Each row of the table is one of 7 crystals of space group C2/c, and the columns give the band gap, effective hole mass and effective electron mass. These values were obtained by calculation with PBE in VASP.

```
crystal   band gap (eV)  hole mass (mₑ)  electron mass (mₑ)
Ca3Al2N4            2.5            0.79                1.30
NaBiO2              1.2            0.67                0.43
Zn3As2O8            2.3            5.09                0.36
Si5C3               0.4            0.41                0.29
Zn2As3I             0.9            0.47                0.24
Ca3Ga2N4            1.9            0.54                0.24
Ca3In2N4            0.8            0.40                0.16
```

- In this table, effective hole mass and effective electron mass tend to move in the same direction, with a larger effective hole mass in most cases pairing with a larger effective electron mass.
- Not every pair follows this rule. Ca3Ga2N4 has a larger effective hole mass than Si5C3 (0.54 mₑ against 0.41 mₑ), yet its effective electron mass is smaller: 0.24 mₑ against 0.29 mₑ.
- For effective electron mass, the table runs from 0.16 mₑ for Ca3In2N4 up to 1.30 mₑ for Ca3Al2N4.
- In Ca3Al2N4 1.30 mₑ, Ca3Ga2N4 0.24 mₑ, Ca3In2N4 0.16 mₑ, a single element is replaced by the next one down its group each time, and the effective electron mass goes down with each replacement.